# Crystals with the cubic perovskite structure: shear modulus, elastic constant C44 and volume per atom

The table holds calculated shear modulus, elastic constant C44 and volume per atom. It covers 16 crystals with the cubic perovskite structure. The method is PET-OMAD-S, and the program is UPET.

```
crystal	shear modulus (GPa)	C44 (GPa)	volume per atom (Å³)
CaTiO3	107.0	94.37	11.3
CaWO3	39.2	10.36	12.2
SrWO3	60.0	33.96	12.5
BaTiO3	110.2	122.62	12.6
CaNbO3	62.3	31.73	12.6
MgSnO3	70.5	49.78	12.7
GeSnO3	68.6	51.44	12.9
BaWO3	80.2	64.05	13.1
SrHfO3	99.2	78.53	13.7
RbZnF3	37.9	38.45	13.9
PbZrO3	76.2	57.27	14.2
BaPbO3	60.8	49.34	15.9
CsCdF3	25.8	20.54	17.8
CsCaH3	22.1	21.70	18.7
CsGeI3	12.5	8.36	39.7
CsPbBr3	7.4	2.65	40.5
```

The shear moduli mostly follow the elastic constants C44. A crystal with a higher elastic constant C44 usually has a higher shear modulus. Compare RbZnF3 with CaNbO3. The elastic constant C44 of RbZnF3, 38.45 GPa, is higher than the 31.73 GPa of CaNbO3. The shear modulus of RbZnF3, 37.9 GPa, is lower than the 62.3 GPa of CaNbO3. This goes against the tendency. The mean elastic constant C44 is 13.31 GPa for the 4 crystals that contain caesium. For the remaining crystals it is 56.83 GPa.